### Table of minimum direct gap, surface energy, electron affinity and ionisation energy for films with (100) faces

The table holds calculated minimum direct gap, surface energy, electron affinity and ionisation energy for 7 films with (100) faces. The method was PBE, and the program was SIESTA.

```json
[
  {"crystal": "MgSiN2(100)", "crystal structure": "Pna2_1", "film": "10.6 Å", "minimum direct gap (eV)": 2.242, "surface energy (J/m²)": 2.0, "electron affinity (eV)": 2.45, "ionisation energy (eV)": 4.58},
  {"crystal": "Al4N3F3(100)", "crystal structure": "C2", "film": "12.3 Å", "minimum direct gap (eV)": 1.567, "surface energy (J/m²)": 1.9, "electron affinity (eV)": 3.17, "ionisation energy (eV)": 4.68},
  {"crystal": "HfO2(100)", "crystal structure": "P4_2/mnm", "film": "12.1 Å", "minimum direct gap (eV)": 3.956, "surface energy (J/m²)": 1.3, "electron affinity (eV)": 3.56, "ionisation energy (eV)": 7.52},
  {"crystal": "ZrGeO4(100)", "crystal structure": "Cmmm", "film": "6.6 Å", "minimum direct gap (eV)": 1.522, "surface energy (J/m²)": 0.5, "electron affinity (eV)": 6.23, "ionisation energy (eV)": 7.75},
  {"crystal": "NbSi2BiO8(100)", "crystal structure": "I-4m2", "film": "10.3 Å", "minimum direct gap (eV)": 1.810, "surface energy (J/m²)": 0.5, "electron affinity (eV)": 4.74, "ionisation energy (eV)": 6.55},
  {"crystal": "GaIn4As5(100)", "crystal structure": "Imm2", "film": "4.3 Å", "minimum direct gap (eV)": 1.706, "surface energy (J/m²)": 0.4, "electron affinity (eV)": 3.45, "ionisation energy (eV)": 5.09},
  {"crystal": "KClO3(100)", "crystal structure": "Pnma", "film": "20.7 Å", "minimum direct gap (eV)": 5.061, "surface energy (J/m²)": 0.1, "electron affinity (eV)": 1.40, "ionisation energy (eV)": 6.44}
]
```

Of all the crystals, ZrGeO4(100) has the largest electron affinity. It is 6.23 eV. At the other end stands KClO3(100), with 1.40 eV. The ionisation energy and the electron affinity mostly rise together. A crystal with a higher ionisation energy usually has a larger electron affinity. The trend has exceptions. One is KClO3(100). Its ionisation energy is 6.44 eV, above the 4.68 eV of Al4N3F3(100). But its electron affinity, 1.40 eV, is smaller than the 3.17 eV of Al4N3F3(100). A similar ionisation energy does not mean a similar electron affinity. NbSi2BiO8(100) and KClO3(100) show this. Their ionisation energy values are 6.55 eV and 6.44 eV. Their electron affinity values are 4.74 eV and 1.40 eV.